For 6 sheets that contain arsenic, the interlayer binding energy, mean nearest-neighbour distance and band gap were calculated with PBE+D3(BJ), using VASP. The results are given in the following table.

| crystal | form | binding energy of the two layers (J/m²) | mean nearest-neighbour distance (Å) | band gap (eV) |
|---|---|---|---|---|
| ZrAsBr | turned 180°, As over Br | 0.2674 | 2.690 | 1.21 |
| Cd2AsBr | turned 180°, Cd over Br | 0.2698 | 2.646 | 0.00 |
| BiAsTeSe2 | turned 180°, Te over Se | 0.2496 | 2.832 | 0.42 |
| Zn2AsBr | parallel, Br over As | 0.1951 | 2.447 | 0.00 |
| VAsBr | turned 180°, As over a hollow | 0.5752 | 2.506 | 0.00 |
| SbAsTeSe2 | turned 180°, Se over As | 0.4069 | 2.773 | 0.48 |

In general, the band gap is larger where the mean nearest-neighbour distance is larger. BiAsTeSe2 and ZrAsBr do not follow the tendency. The mean nearest-neighbour distance is 2.832 Å for BiAsTeSe2 and 2.690 Å for ZrAsBr, so larger for BiAsTeSe2, while the band gap of BiAsTeSe2 (0.42 eV) is smaller than that of ZrAsBr (1.21 eV).